A table of maximum shift of a host atom, outward shift of the neighbours and defect formation energy for point defects in crystals that contain oxygen

Below are 12 point defects in crystals that contain oxygen. For each one the table gives the maximum shift of a host atom, outward shift of the neighbours and defect formation energy, as calculated with PET-OMat-S in UPET.

```
crystal    crystal structure                                                                                 defect  max. shift of a host atom (Å)  mean outward shift of neighbours (Å)  defect formation energy (eV)
AlGa2InO6                 R3                                      Al-on-Ga antisite (site 1 of 2), cell of 40 atoms                           0.07                                  -0.1                          -2.8
SiO2                      C2                                             Si vacancy (site 1 of 3), cell of 23 atoms                           0.67                                   0.0                          15.4
IrBiO4                  C2/c                                                           Bi vacancy, cell of 35 atoms                           0.23                                   0.0                           4.4
YScTa2O8                  P2                                      Sc-on-Ta antisite (site 2 of 2), cell of 24 atoms                           0.12                                   0.1                           4.0
La2O3                 P6/mmm                    O vacancy, +2% biaxial strain in the (0001) plane, cell of 29 atoms                           0.11                                   0.1                           0.5
CdSiSnO5                C2/c                                                           Cd vacancy, cell of 47 atoms                           0.25                                   0.1                           4.9
NaLiTa2O6                 R3                                                           Li vacancy, cell of 39 atoms                           0.14                                   0.1                           3.7
Mg3Zn2O5                R-3m                                             Mg vacancy (site 2 of 2), cell of 39 atoms                           0.13                                   0.1                           6.9
Mg4SiSnO8              F-43m                                                    Sn-on-Mg antisite, cell of 28 atoms                           0.38                                   0.2                           5.1
NaTiO2                  R-3m                                                    Na-on-Ti antisite, cell of 28 atoms                           0.19                                   0.2                           0.7
MgZn2O3                 P3m1  Zn vacancy (site 2 of 2), +0.75% biaxial strain in the (0001) plane, cell of 23 atoms                           0.21                                   0.2                           5.5
Mg2TiGeO6                 R3                                                           Ti vacancy, cell of 39 atoms                           0.32                                   0.2                          14.4
```

A higher defect formation energy mostly comes with a larger maximum shift of a host atom in this table, though not in every case. Counterexample: the Mg vacancy in Mg3Zn2O5, defect formation energy 6.9 eV, maximum shift of a host atom 0.13 Å, against the Bi vacancy in IrBiO4, defect formation energy 4.4 eV, maximum shift of a host atom 0.23 Å. The defect formation energy is higher for the Mg vacancy in Mg3Zn2O5, the maximum shift of a host atom smaller. The Sc-on-Ta antisite in YScTa2O8 and the Na-on-Ti antisite in NaTiO2 are another exception: the Sc-on-Ta antisite in YScTa2O8 has the higher defect formation energy (4.0 eV against 0.7 eV), yet its maximum shift of a host atom is smaller (0.12 Å against 0.19 Å). At the top end of the defect formation energy range sits the Si vacancy in SiO2 with 15.4 eV, and at the bottom end sits the Al-on-Ga antisite in AlGa2InO6 with -2.8 eV.

Defects are treated as neutral, with energies taken relative to the pure elements as the source and sink of atoms.